Crystals of space group P3m1 that contain phosphorus: lattice parameter a, density and minimum direct gap

Listed here are 8 crystals of space group P3m1 that contain phosphorus with their lattice parameter a, density and minimum direct gap. I obtained every value from rev-vdW-DF2 calculations run in CP2K.

```
crystal,a (Å),density (g/cm³),minimum direct gap (eV)
B2PN,2.8952,3.132,1.09
AlGa2P3,3.8935,3.443,1.65
Al5InP6,3.9302,2.779,1.64
AlGaInP3,3.9914,3.728,0.90
Al3SbAsP,4.1052,3.479,0.60
K2Sn2SbP,4.2822,3.848,0.31
Ag2PbPI,4.4000,7.031,0.84
K2Pb2SbP,4.4459,5.023,0.42
```

The lattice parameter a ranges from 2.8952 Å for B2PN to 4.4459 Å for K2Pb2SbP. I see a general tendency for density and lattice parameter a to increase together.

B2PN and Al5InP6 go against this: B2PN has the higher density of the two (3.132 g/cm³ against 2.779 g/cm³), yet its lattice parameter a is smaller (2.8952 Å against 3.9302 Å). Taking only the 3 crystals that contain antimony, the mean lattice parameter a is 4.2778 Å, compared with 3.8221 Å for all other entries.